Computed Young's modulus and volume per atom across crystals of 5 elements

We report the Young's modulus and volume per atom of 9 crystals of 5 elements, calculated at the PET-OMAD-S level with UPET 0.3.1. Mean atomic masses follow directly from the chemical formulae and were not computed.

```
crystal        structure  Young's modulus (GPa)  mean atomic mass (u)  volume per atom (Å³)
Zr3Hf3SiC2N3          Cm                  297.0                  75.3                 13.11
Zn2Cu4SiGeS8          C2                   92.1                  46.4                 17.86
GaAg2BSeS3            P1                   61.0                  58.9                 18.93
AlGaIn5BP8            Pm                   90.9                  58.1                 22.07
Y6GaPbBC            P4mm                  132.6                  83.3                 23.42
Zn8Hg2Te4SeS5        R3m                   58.4                  83.7                 23.87
CdCu2SnTeSe3        Ama2                   49.9                  90.3                 25.32
Sr4Hf4Pb4BiAs         P1                   56.8                 155.5                 28.12
ZnHg3Te2SeS           Cm                   40.4                 129.2                 28.86
```

Young's moduli range from 40.4 GPa for ZnHg3Te2SeS to 297.0 GPa for Zr3Hf3SiC2N3. A higher Young's modulus mostly goes with a smaller volume per atom, though not in every case. For Y6GaPbBC and GaAg2BSeS3, the trend is reversed: 132.6 GPa against 61.0 GPa in Young's modulus, but 23.42 Å³ against 18.93 Å³ in volume per atom, so the volume per atom of Y6GaPbBC is larger.